**Band gaps computed for crystals of three elements**

We used VASP 6.6.1 with G0W0@PBE to calculate the band gaps of 15 crystals of three elements, and the table summarizes what came out. Before the calculations, the structures were relaxed with a different method, rev-vdW-DF2. The mean atomic mass needs no calculation, as it follows from the formula alone.

| crystal | structure | mean atomic mass (u) | band gap (eV) |
|---|---|---|---|
| LiSbO2 | P4mm | 40.17 | 2.4 |
| BaSn3O4 | Cm | 69.68 | 1.2 |
| WMo3Te8 | Pmm2 | 124.37 | 1.0 |
| TiGeO3 | R-3 | 33.70 | 2.7 |
| Mo4Te5S3 | Pm | 93.17 | 0.9 |
| Zn3H4O5 | P-3m1 | 23.35 | 3.5 |
| Mg3GeO4 | Cm | 26.19 | 3.3 |
| B2SeC | P3m1 | 28.15 | 1.4 |
| Y2Ge2Te5 | P-3m1 | 106.79 | 1.2 |
| Mg3H4O5 | P-3m1 | 13.08 | 6.6 |
| B3SbN2 | P31m | 30.37 | 1.9 |
| Mo2SeS3 | P3m1 | 61.18 | 1.1 |
| Pb2SeS | P4mm | 131.36 | 0.5 |
| Y2Ge2O5 | P-3m1 | 44.79 | 1.0 |
| B2SbN3 | P6_3/mcm | 30.90 | 0.9 |

Across the table, the band gap ranges from 0.5 eV for Pb2SeS to 6.6 eV for Mg3H4O5. On the whole, crystals with a higher mean atomic mass tend to have a smaller band gap, although the trend is not without exceptions. A counterexample is BaSn3O4, whose mean atomic mass (69.68 u) is higher than that of B2SbN3 (30.90 u) but whose band gap (1.2 eV) is larger than the value for B2SbN3 (0.9 eV). The same holds for TiGeO3 relative to B2SeC, where the mean atomic mass is higher for TiGeO3 (33.70 u versus 28.15 u) while the band gap is larger for TiGeO3, at 2.7 eV against 1.4 eV. The mean band gap is 3.0 eV among the 7 crystals that contain oxygen and 1.1 eV among those that do not.